### A table of calculated mean nearest-neighbour distance and density for crystals that contain germanium

We calculated the mean nearest-neighbour distance and density of 14 crystals that contain germanium with revTPSS, using VASP, and collected the results in the table below.

| crystal | structure | mean nearest-neighbour distance (Å) | density (g/cm³) |
|---|---|---|---|
| Ge2TeS | P4/mmm | 2.85 | 5.5 |
| Ge3Te2Se | I4/mmm | 2.83 | 6.4 |
| GeSe | rock salt | 2.76 | 6.0 |
| LaAlGe | I4_1md | 2.74 | 5.7 |
| LaAl2Ge2 | P-3m1 | 2.67 | 5.1 |
| SrZnCuGe2 | I-4m2 | 2.64 | 6.6 |
| ZrTiSi2Ge2 | F222 | 2.63 | 5.9 |
| YAl2Ge2 | P-3m1 | 2.62 | 4.7 |
| Ta3Ge5 | Pmmm | 2.62 | 11.4 |
| ZrPtGe2 | Pmc2_1 | 2.60 | 10.4 |
| Ge7Sn | P3m1 | 2.49 | 5.3 |
| Si5Ge2Sn | P3m1 | 2.39 | 3.8 |
| Si5Ge3 | P-43m | 2.38 | 3.5 |
| Ru4Ge3C | R3 | 2.21 | 9.9 |

Within this set of crystals, the density showed no clear dependence on the mean nearest-neighbour distance. Among these crystals, the mean nearest-neighbour distance was largest for Ge2TeS, with 2.85 Å, and smallest for Ru4Ge3C, with 2.21 Å. For ZrTiSi2Ge2 and Ta3Ge5, the mean nearest-neighbour distance was almost equal (2.63 Å against 2.62 Å), whereas the density differed clearly (5.9 g/cm³ against 11.4 g/cm³).